## Results for films that contain indium: mean nearest-neighbour distance and surface energy

The mean nearest-neighbour distance and surface energy of 11 films that contain indium were computed at the MACE-MPA-0 level with MACE 0.3.16. The table below gives the results.

```
crystal            crystal structure    film  mean nearest-neighbour distance (Å)  surface energy (J/m²)
Al2GaInN4(11-20)                P3m1   4.9 Å                                1.887                   1.61
MgGaInO4(11-20)                  R3m   5.0 Å                                1.967                   1.11
InCuO2(10-10)                   R-3m   3.9 Å                                1.895                   1.08
LuInO3(100)                     C2/m  11.7 Å                                2.156                   0.93
In2Si2O7(110)                   C2/m   5.1 Å                                1.735                   0.86
Ga4InAs2P3(11-20)                R3m   7.9 Å                                2.391                   0.58
In3Ag2(0001)                   P-3m1  17.5 Å                                2.915                   0.45
InAs(11-20)                 wurtzite  12.9 Å                                2.656                   0.43
InSn(110)                     P4/mmm   9.4 Å                                3.257                   0.34
NaInSe2(11-20)                  R-3m   7.9 Å                                2.716                   0.26
GaInS3(010)                       Cm   7.7 Å                                2.288                   0.25
```

In general, the surface energy was lower where the mean nearest-neighbour distance was larger. In3Ag2(0001) and GaInS3(010) went against this tendency. In3Ag2(0001) had the larger mean nearest-neighbour distance (2.915 Å against 2.288 Å), yet its surface energy (0.45 J/m²) was higher than that of GaInS3(010) (0.25 J/m²). Across the table, the mean nearest-neighbour distance ranged from 1.735 Å for In2Si2O7(110) to 3.257 Å for InSn(110).